Calculated minimum optical phonon frequency, elastic constant C44, lattice parameter a and density of crystals with the Heusler structure that contain nickel

Using MACE-MPA-0 as implemented in MACE 0.3.16, the minimum optical phonon frequency, elastic constant C44, lattice parameter a and density were computed for 11 crystals with the Heusler structure that contain nickel. The table summarizes these values.

```
crystal	min. optical phonon at Γ (cm⁻¹)	C44 (GPa)	a (Å)	density (g/cm³)
Al2CoNi	190	121.59	5.738	6.0
FeNi2Ru	136	111.66	5.826	9.2
FeNi2Ir	127	110.59	5.842	12.2
FeNi2Rh	147	104.18	5.835	9.2
AlNi2W	109	88.28	5.906	10.6
Ni2RuSn	116	84.45	6.058	10.1
GaNi2Ru	130	81.68	5.863	9.5
Ni2AuSn	116	64.24	6.183	12.2
ScZn2Ni	117	54.91	6.197	6.5
NbAl2Ni	122	40.86	6.085	6.1
Ni2AuSb	104	14.80	6.230	12.0
```

The elastic constant C44 ranges from 14.80 GPa for Ni2AuSb to 121.59 GPa for Al2CoNi. In general, the lattice parameter a is smaller where the elastic constant C44 is higher, with some exceptions.

Not every pair follows this rule. With 110.59 GPa against 104.18 GPa, FeNi2Ir has a higher elastic constant C44 than FeNi2Rh, but its lattice parameter a is larger: 5.842 Å compared with 5.835 Å. The 3 crystals that contain iron have a mean elastic constant C44 of 108.81 GPa, compared with 68.85 GPa for the others.